# Calculated maximum shift of a host atom and maximum gap near the Fermi level of point defects in crystals that contain silver

Calculations with r2SCAN, performed in VASP 6.6.1, provide the maximum shift of a host atom and maximum gap near the Fermi level of the 7 point defects in crystals that contain silver shown below.

| crystal | crystal structure | defect | max. shift of a host atom (Å) | max. gap near the Fermi level (eV) |
|---|---|---|---|---|
| CuAgPO4 | P2_1/c | Ag-on-P antisite, cell of 28 atoms | 0.789 | 1.543 |
| Ag5PS4Cl2 | Amm2 | Ag vacancy (3-fold site), cell of 35 atoms | 0.655 | 1.958 |
| Na3AgS2 | Ibam | S-on-Ag antisite, cell of 24 atoms | 0.360 | 1.989 |
| CdAg2GeTe4 | I-4 | Ge-on-Cd antisite, cell of 32 atoms | 0.349 | 0.366 |
| NaAgSe | P4/nmm | Ag vacancy, cell of 23 atoms | 0.273 | 0.954 |
| AlGaAg2Se4 | I-4 | Ag-on-Al antisite, cell of 32 atoms | 0.171 | 1.113 |
| AlGaAg2S4 | I-4 | Al-on-Ga antisite, cell of 32 atoms | 0.034 | 2.123 |

Values of the maximum gap near the Fermi level extend from 2.123 eV in the case of the Al-on-Ga antisite in AlGaAg2S4 to 0.366 eV in the case of the Ge-on-Cd antisite in CdAg2GeTe4. Within this set, the maximum gap near the Fermi level does not follow the maximum shift of a host atom in any recognizable way. Taken as a group, the 3 crystals that contain sulfur average 2.023 eV in maximum gap near the Fermi level. The others average 0.994 eV.